Calculated surface energy and maximum atomic spin moment of films that contain titanium

The table lists surface energy and maximum atomic spin moment for 7 films that contain titanium. All values were calculated with PBEsol in the unnamed code.

| crystal | crystal structure | film | surface energy (J/m²) | max. spin moment of an atom (μB) |
|---|---|---|---|---|
| TiMnRhGe(110) | F-43m | 8.4 Å | 2.179 | 2.7 |
| TiCo3(111) | Cu3Au type | 4.1 Å | 2.608 | 1.2 |
| Ti3Sn(110) | Fm-3m | 9.2 Å | 1.588 | 0.8 |
| TiCr2S4(001) | C2/m | 15.8 Å | 0.399 | 2.4 |
| TiAlO3(11-20) | R3c | 5.0 Å | 1.410 | 0.7 |
| Ti3Cr2N5(100) | C2/m | 12.6 Å | 2.612 | 1.9 |
| Ca2Ti2MnO8(110) | C2/m | 5.2 Å | 0.962 | 2.4 |

At 2.612 J/m², the surface energy of Ti3Cr2N5(100) is the highest in the table. The lowest is that of TiCr2S4(001), at 0.399 J/m². No consistent trend links the maximum atomic spin moment to the surface energy across these crystals.